The table below lists the net spin moments per atom of 10 crystals that contain manganese, calculated with r2SCAN in GPAW 26.7.0. Before these calculations, the structures were relaxed with a different method, PBEsol. Note that the mean atomic mass column comes from the chemical formula, not from the calculations.

```
crystal            structure  net moment per atom (μB)  mean atomic mass (u)
MnGa4                  Im-3m                       0.0                 66.77
Cs2MnH3F3               Fmm2                       0.3                 42.31
Ta2MnSnO8               C2/m                       0.4                 55.29
SrMnO3      cubic perovskite                       0.6                 38.11
Mn3Hg2O8                C2/m                       0.7                 53.38
MnCoSb          half-Heusler                       1.0                 78.54
Mn2GaAgTe4             I-42m                       1.2                 99.73
Mn2SbAs                P-6m2                       1.6                 76.64
Mn4Co2SiPb             P-4m2                       1.8                 71.61
Mn3CrTe4               P-3m1                       2.0                 90.90
```

The largest net spin moment per atom in the table belongs to Mn3CrTe4 (2.0 μB), and the smallest to MnGa4 (0.0 μB). Crystals with a larger net spin moment per atom tend to have a higher mean atomic mass as well, although the trend is not strict. One departure from the trend: SrMnO3 has a larger net spin moment per atom than MnGa4 (0.6 μB versus 0.0 μB), while its mean atomic mass is lower (38.11 u versus 66.77 u). Likewise, Mn4Co2SiPb has a larger net spin moment per atom than MnCoSb (1.8 μB compared with 1.0 μB), while the mean atomic mass of Mn4Co2SiPb, 71.61 u, is lower than the 78.54 u found for MnCoSb.